### Table of net spin moments per atom for crystals of space group P-3m1

Calculations with PBEsol in Quantum ESPRESSO 7.5 yield the net spin moments per atom of 9 crystals of space group P-3m1, which the table collects. The mean atomic mass is not a result of the calculations but follows directly from the formula.

```
crystal	mean atomic mass (u)	net moment per atom (μB)
CrAuTe2	126.0	0.792
CrAgTe2	103.8	0.775
CrCuTe2	92.7	0.779
MnCoTe2	92.3	0.774
NiRh2	88.2	0.214
NbMnP2	52.4	0.430
Sr2MnGeO6	39.9	0.300
Al2Co	37.6	0.164
CdFe2SiO6	34.8	0.685
```

Crystals with a higher mean atomic mass tend to have a larger net spin moment per atom as well, though not without exception. NiRh2 and CdFe2SiO6 depart from this pattern. The mean atomic mass is higher for NiRh2 (88.2 u) than for CdFe2SiO6 (34.8 u), yet the net spin moment per atom of NiRh2, at 0.214 μB, is smaller than the 0.685 μB found for CdFe2SiO6.